Table of electron affinity, ionisation energy and minimum direct gap for films that contain tellurium

Calculations with PBE in SIESTA gave the electron affinity, ionisation energy and minimum direct gap of 15 films that contain tellurium, which are collected in this table. The crystal structures had been relaxed with PBEsol before these calculations.

| crystal | crystal structure | film | electron affinity (eV) | ionisation energy (eV) | minimum direct gap (eV) |
|---|---|---|---|---|---|
| BaHfTe3(100) | Pnma | 12.0 Å | 4.362 | 4.95 | 0.619 |
| GeTe(11-20) | R3m | 6.2 Å | 4.205 | 4.70 | 0.681 |
| PtTe2(10-10) | CdI2 type | 3.5 Å | 4.200 | 4.67 | 1.226 |
| PdTeSe(11-20) | P3m1 | 3.9 Å | 4.071 | 4.26 | 0.551 |
| Pb3Te2Se(001) | Immm | 13.4 Å | 4.068 | 4.48 | 0.563 |
| Ge4Te2SeS(010) | Cm | 4.0 Å | 3.863 | 4.49 | 0.819 |
| HgTe(10-10) | wurtzite | 4.0 Å | 3.657 | 5.01 | 1.357 |
| HgPb3Te3Se(010) | Amm2 | 12.1 Å | 3.557 | 4.62 | 1.064 |
| Zn2HgTe2Se(11-20) | P3m1 | 8.6 Å | 3.523 | 5.13 | 1.607 |
| MgHg4Te5(100) | I-4m2 | 4.6 Å | 3.436 | 5.19 | 1.752 |
| ZnCdTe2(11-20) | R3m | 8.9 Å | 3.266 | 5.18 | 1.915 |
| Zn2TeS(11-20) | R3m | 8.1 Å | 3.264 | 5.47 | 2.204 |
| MgTe(10-10) | wurtzite | 15.8 Å | 3.209 | 5.83 | 2.626 |
| K2BiSbTe4(010) | C2/m | 11.2 Å | 3.178 | 4.11 | 0.949 |
| MgZnTe2(11-20) | R3m | 8.8 Å | 3.054 | 5.47 | 2.413 |

The largest electron affinity in the table, 4.362 eV, was found for BaHfTe3(100). The smallest, 3.054 eV, was found for MgZnTe2(11-20). In most cases, a larger electron affinity went with a smaller minimum direct gap. Zn2HgTe2Se(11-20) and K2BiSbTe4(010) went against this. With an electron affinity of 3.523 eV, Zn2HgTe2Se(11-20) exceeded K2BiSbTe4(010), at 3.178 eV, yet the minimum direct gap of Zn2HgTe2Se(11-20) was 1.607 eV and thus larger than the 0.949 eV of K2BiSbTe4(010).